**Calculated values: band gap and effective hole mass of crystals that contain tin**

The table lists the calculated band gap and effective hole mass of 11 crystals that contain tin, obtained with GLLB-SC in GPAW. Before the calculations, each structure was relaxed with PBEsol. These results say nothing about whether each crystal can be made, and some of them have only been proposed on paper.

| crystal | structure | band gap (eV) | hole mass (mₑ) |
|---|---|---|---|
| ZrSi3GeSnN8 | R3m | 2.18 | 0.522 |
| Si3Ge3Sn2 | Cm | 0.40 | 0.107 |
| TiPdSn | half-Heusler | 0.57 | 0.653 |
| SiSnSe2S2 | C2 | 2.98 | 0.728 |
| GeSnTeS | R3m | 0.37 | 0.088 |
| Zr3SnC4 | P-43m | 1.21 | 1.112 |
| TiSn3Se2S6 | Cm | 0.81 | 0.719 |
| SnC | zinc blende | 1.21 | 0.184 |
| Zn2SnS3 | P3m1 | 1.25 | 0.567 |
| CsRbSnF6 | P3m1 | 9.51 | 1.544 |
| Si3Ge2SnN8 | C2/m | 2.86 | 0.759 |

Where the band gap is larger, the effective hole mass is mostly larger as well. ZrSi3GeSnN8 runs against this tendency: its band gap is larger than that of TiSn3Se2S6 (2.18 eV vs. 0.81 eV), but its effective hole mass is smaller (0.522 mₑ vs. 0.719 mₑ). CsRbSnF6 has the largest effective hole mass in the table (1.544 mₑ), and GeSnTeS has the smallest effective hole mass (0.088 mₑ).